The table lists the minimum direct gap and mean nearest-neighbour distance of 12 crystals that contain silicon, calculated with TPSS in VASP. No calculation is needed for the mean atomic mass, which the formula fixes.

```
crystal    structure  mean atomic mass (u)  minimum direct gap (eV)  mean nearest-neighbour distance (Å)
SiO2          C222_1                  20.0                      5.9                               1.6163
SiC         wurtzite                  20.0                      4.0                               1.8866
SiC3             R3m                  16.0                      3.1                               1.6503
Hf3Si3N8          R3                  52.3                      2.8                               1.8068
SnSiO4            Pc                  35.1                      2.8                               1.7429
SiSe2         C222_1                  62.0                      2.1                               2.3018
TiSiC2           R3m                  25.0                      1.4                               1.9341
Si3Ge            R3m                  39.2                      1.2                               2.3727
Si2BiSbO8      I-4m2                  42.9                      1.0                               1.7534
Si3Sn          P-4m2                  50.7                      0.5                               2.4465
RuSi           P2_13                  64.6                      0.3                               2.3955
FeSi           P2_13                  42.0                      0.2                               2.2651
```

Of all entries, SiO2 has the largest minimum direct gap, at 5.9 eV, and FeSi the smallest, at 0.2 eV. Across the table, minimum direct gap and mean nearest-neighbour distance mostly move in opposite directions, a larger minimum direct gap usually meaning a smaller mean nearest-neighbour distance.

Compare SiSe2 and Si2BiSbO8: SiSe2 has the larger minimum direct gap, 2.1 eV against 1.0 eV, yet its mean nearest-neighbour distance of 2.3018 Å is larger than the 1.7534 Å found for Si2BiSbO8. SiC is another exception: its minimum direct gap of 4.0 eV is larger than the 2.8 eV of SnSiO4, yet its mean nearest-neighbour distance of 1.8866 Å is larger than the 1.7429 Å of SnSiO4. Mean minimum direct gap: 3.2 eV for the 3 crystals that contain oxygen, 1.7 eV for the others.